### Results for crystals of space group P-4m2: lattice parameter a, maximum zone-centre phonon frequency without LO shift and minimum optical phonon frequency

The lattice parameter a, maximum zone-centre phonon frequency without LO shift and minimum optical phonon frequency of 9 crystals of space group P-4m2 were computed at the PBEsol+D3(BJ) level with GPAW. The table below collects the results.

<table>
<tr><th>crystal</th><th>a (Å)</th><th>max. phonon at Γ, no LO shift (cm⁻¹)</th><th>min. optical phonon at Γ (cm⁻¹)</th></tr>
<tr><td>ZnHgS2</td><td>3.905</td><td>312.34</td><td>41</td></tr>
<tr><td>InAlSb2</td><td>4.429</td><td>318.47</td><td>43</td></tr>
<tr><td>MgHgS2</td><td>4.085</td><td>367.50</td><td>49</td></tr>
<tr><td>In2AsP</td><td>4.185</td><td>311.32</td><td>52</td></tr>
<tr><td>Ga2AsP</td><td>3.916</td><td>365.57</td><td>79</td></tr>
<tr><td>Al2SbP</td><td>4.068</td><td>402.31</td><td>85</td></tr>
<tr><td>KLiSnN2</td><td>3.667</td><td>577.60</td><td>97</td></tr>
<tr><td>Al2AsP</td><td>3.913</td><td>428.21</td><td>108</td></tr>
<tr><td>GaAl3N4</td><td>3.120</td><td>828.11</td><td>180</td></tr>
</table>

Of all entries, the maximum zone-centre phonon frequency without LO shift of GaAl3N4 was highest (828.11 cm⁻¹), and that of In2AsP was lowest (311.32 cm⁻¹). As a tendency, the minimum optical phonon frequency was higher for crystals with a higher maximum zone-centre phonon frequency without LO shift. InAlSb2 was an exception when compared with In2AsP. Its maximum zone-centre phonon frequency without LO shift was higher, 318.47 cm⁻¹ against 311.32 cm⁻¹, and yet its minimum optical phonon frequency was lower, 43 cm⁻¹ against 52 cm⁻¹. For Al2AsP 428.21 cm⁻¹, Ga2AsP 365.57 cm⁻¹, In2AsP 311.32 cm⁻¹, in which one element moved down its group, the maximum zone-centre phonon frequency without LO shift went down at every step.